For 9 crystals of three elements, the table shows mean nearest-neighbour distance, formation energy and density. These are results of LDA calculations run in ABINIT.

| crystal | structure | mean nearest-neighbour distance (Å) | formation energy (eV/atom) | density (g/cm³) |
|---|---|---|---|---|
| HfAlAu2 | Heusler | 2.8014 | -0.586 | 14.7 |
| HfZnAu2 | Heusler | 2.7786 | -0.506 | 16.0 |
| Li2ZnGe | F-43m | 2.5868 | -0.381 | 4.7 |
| Mo3P2C | R32 | 2.3216 | -0.419 | 7.9 |
| ZnBe2Cu3 | P-3m1 | 2.3054 | -0.084 | 7.5 |
| Zr2CN | R-3m | 2.2922 | -1.613 | 7.2 |
| CaSnO3 | Amm2 | 2.0513 | -2.432 | 5.3 |
| AlGaO3 | R3c | 1.8628 | -2.838 | 5.5 |
| TiGeO4 | F-43m | 1.7332 | -2.535 | 2.3 |

- At the top of the range in formation energy stands ZnBe2Cu3, with -0.084 eV/atom. At the bottom stands AlGaO3, with -2.838 eV/atom.
- Crystals with a larger mean nearest-neighbour distance mostly have a higher formation energy as well.
- HfAlAu2 goes against this. Its mean nearest-neighbour distance is larger than that of ZnBe2Cu3 (2.8014 Å against 2.3054 Å), yet its formation energy is lower (-0.586 eV/atom against -0.084 eV/atom).
- For ZnBe2Cu3 and Zr2CN the mean nearest-neighbour distance is nearly equal, 2.3054 Å against 2.2922 Å, whilst the formation energy is -0.084 eV/atom against -1.613 eV/atom.